## Basal-plane product of resistivity and mean free path, density of states near the Fermi level and Fermi velocity, crystals that contain niobium

Entries: 8 crystals that contain niobium. For each, basal-plane product of resistivity and mean free path, density of states near the Fermi level and Fermi velocity as calculated with r2SCAN (unnamed code). Structures relaxed beforehand with PBEsol.

| crystal | basal-plane product of resistivity and mean free path (×10⁻¹⁶ Ω m²) | DOS within 0.2 eV of the Fermi level (states/eV per atom) | mean Fermi velocity (×10⁵ m/s) |
|---|---|---|---|
| NbCu (I4_1/amd) | 11.9 | 1.0 | 3.095 |
| TaNbRu2 (P4/mmm) | 8.1 | 0.8 | 4.345 |
| TiNbRu2 (P4/mmm) | 9.3 | 0.7 | 3.729 |
| NbSiC2 (P-4m2) | 8.6 | 0.6 | 3.533 |
| NbAlCN (P3m1) | 11.5 | 0.6 | 2.285 |
| NbAl (I4_1/amd) | 17.9 | 0.5 | 4.766 |
| NbAlPC (P3m1) | 21.4 | 0.3 | 5.537 |
| NbAlRu2 (P4/mmm) | 16.7 | 0.3 | 4.791 |

The largest basal-plane product of resistivity and mean free path belongs to NbAlPC (21.4 ×10⁻¹⁶ Ω m²) and the smallest to TaNbRu2 (8.1 ×10⁻¹⁶ Ω m²). In most rows a higher density of states near the Fermi level goes with a smaller basal-plane product of resistivity and mean free path.

Exception: NbCu has the higher density of states near the Fermi level (1.0 states/eV per atom vs 0.6 states/eV per atom for NbSiC2), but its basal-plane product of resistivity and mean free path is larger (11.9 ×10⁻¹⁶ Ω m² vs 8.6 ×10⁻¹⁶ Ω m²). 4 crystals contain aluminium. Their mean basal-plane product of resistivity and mean free path is 16.9 ×10⁻¹⁶ Ω m², against 9.5 ×10⁻¹⁶ Ω m² for the rest.